A table of Fermi velocity and density of states near the Fermi level for elemental crystals

The Fermi velocity and density of states near the Fermi level given below for 6 elemental crystals come from calculations with LDA+SOC in FLEUR MaX-R8.1. All structures were relaxed with PBEsol before these calculations.

```
crystal  structure  mean Fermi velocity (×10⁵ m/s)  DOS within 0.2 eV of the Fermi level (states/eV per atom)
Ag             fcc                            14.1                                                       0.27
In             fcc                            15.0                                                       0.42
W              bcc                             8.0                                                       0.45
Sn          I4/mmm                            14.9                                                       0.53
Ru             hcp                             6.6                                                       0.80
Nb             bcc                             5.7                                                       1.49
```

There is a general tendency for the Fermi velocity to be lower where the density of states near the Fermi level is higher. A counterexample is In, whose density of states near the Fermi level (0.42 states/eV per atom) is higher than that of Ag (0.27 states/eV per atom) but whose Fermi velocity (15.0 ×10⁵ m/s) is higher than the value for Ag (14.1 ×10⁵ m/s). Nb stands out with the highest density of states near the Fermi level, 1.49 states/eV per atom, whereas the lowest value, 0.27 states/eV per atom, is found for Ag.